## Net spin moment per atom and band gap for crystals of three elements

For 8 crystals of three elements, the table gives the net spin moment per atom and band gap, as calculated with HSE03 in VASP 6.6.1. Structural relaxation was done separately, with PBEsol. Mean atomic mass: taken from the formula, not from the calculations.

| crystal | net moment per atom (μB) | mean atomic mass (u) | band gap (eV) |
|---|---|---|---|
| RuBiO3 (cubic perovskite) | 0.22 | 72 | 0.0 |
| Rb4MoS4 (P-43m) | 0.22 | 63 | 1.3 |
| LiCrTe2 (P-3m1) | 0.75 | 79 | 0.0 |
| NaCrS2 (P-3m1) | 0.75 | 35 | 2.2 |
| CrAgTe2 (P-3m1) | 0.76 | 104 | 0.0 |
| MnCdTe2 (P3m1) | 1.25 | 106 | 1.5 |
| CrCuTe2 (P-3m1) | 0.77 | 93 | 0.0 |
| Li2MnF6 (P4_2/mnm) | 0.33 | 20 | 4.7 |

The mean atomic mass tends to be higher where the net spin moment per atom is larger. An exception: the net spin moment per atom of NaCrS2 is larger than that of RuBiO3 (0.75 μB against 0.22 μB), but its mean atomic mass is lower (35 u against 72 u). Of the crystals, 4 contain tellurium. Their mean net spin moment per atom is 0.88 μB, against 0.38 μB for the others.